## Effective hole mass, density and lattice parameter a for a set of crystals of space group P4mm

The table below lists the effective hole mass, density and lattice parameter a of 6 crystals of space group P4mm, as calculated with r2SCAN+D3(BJ) in VASP 6.6.1. The mean atomic mass is given for reference. It is determined by the formula rather than by the calculations. Calculations of this kind leave open whether every one of these crystals can be made, and some of them exist only on paper.

| crystal | hole mass (mₑ) | mean atomic mass (u) | density (g/cm³) | a (Å) |
|---|---|---|---|---|
| ZnCdSn2O4 | 0.586 | 59.9 | 6.68 | 3.9074 |
| Bi2BrClO2 | 1.320 | 94.2 | 7.92 | 3.9063 |
| CdSnO2 | 0.734 | 65.8 | 6.54 | 3.8861 |
| MgZnSn2O4 | 0.640 | 48.9 | 5.67 | 3.8416 |
| MgSn3O4 | 0.911 | 55.6 | 5.33 | 3.8228 |
| MgSnO2 | 1.615 | 43.8 | 4.22 | 3.8151 |

The density ranges from 4.22 g/cm³ for MgSnO2 to 7.92 g/cm³ for Bi2BrClO2. On the whole, crystals with a larger lattice parameter a also have a higher density. Consider, as a counterexample, ZnCdSn2O4 and Bi2BrClO2. The lattice parameter a is 3.9074 Å for ZnCdSn2O4 and 3.9063 Å for Bi2BrClO2, whereas the density is 6.68 g/cm³ and 7.92 g/cm³, so the density of ZnCdSn2O4 is lower despite its larger lattice parameter a.